Table of densities of states near the Fermi level for crystals that contain arsenic

Using VASP with TASK, the densities of states near the Fermi level were calculated for 11 crystals that contain arsenic. The table shows the results. The crystal structures were relaxed beforehand with r2SCAN, a different method from the one used for these values. Unlike the other columns, the mean atomic mass is not calculated but taken from the formula.

| crystal | structure | mean atomic mass (u) | DOS within 0.2 eV of the Fermi level (states/eV per atom) |
|---|---|---|---|
| Al3InAsN3 | Pm | 39.09 | 0.022 |
| AlGaAsN | P3m1 | 46.41 | 0.050 |
| AlAs | NiAs type | 50.95 | 0.080 |
| AlGa3As2N2 | Cmm2 | 51.75 | 0.053 |
| GaBSbAs | Pmm2 | 69.30 | 0.012 |
| GaAs | rock salt | 72.32 | 0.496 |
| In5As2PN2 | R3m | 78.29 | 0.087 |
| YAs | rock salt | 81.91 | 0.028 |
| MoAs2 | C2/m | 81.93 | 0.303 |
| Ga3InSb2As2 | P3m1 | 89.67 | 0.015 |
| Au3AsS4 | I-42m | 99.26 | 0.061 |

Comparing the density of states near the Fermi level with the mean atomic mass does not reveal any clear pattern here. The density of states near the Fermi level ranges from 0.012 states/eV per atom for GaBSbAs to 0.496 states/eV per atom for GaAs.